The table below lists 8 sheets that contain selenium. For each crystal it gives the electron affinity and ionisation energy. All values were calculated with TPSS in VASP. The structures used here were not relaxed with the same method. They were relaxed beforehand with PBE+D3(BJ).

```
crystal                       form  electron affinity (eV)  ionisation energy (eV)
MoSe2                 single layer                     3.8                     5.4
In2SeS                    2 layers                     4.5                     5.8
SnSe2                     4 layers                     5.3                     5.9
WSeS                  single layer                     3.7                     5.4
Bi2Se3     turned 180°, Se over Bi                     5.1                     5.6
SnSeS                     2 layers                     5.3                     6.2
BiSbTeSe2                 2 layers                     4.7                     5.4
InSe                      3 layers                     4.6                     5.5
```

The electron affinity and the ionisation energy tend to move together. Where the electron affinity is larger, the ionisation energy is usually higher too. A few crystals may not follow this. Here is one exception. The electron affinity of BiSbTeSe2 is 4.7 eV, and that of In2SeS is 4.5 eV. So BiSbTeSe2 has the larger electron affinity. But the ionisation energy of BiSbTeSe2 is lower: 5.4 eV, compared with 5.8 eV for In2SeS.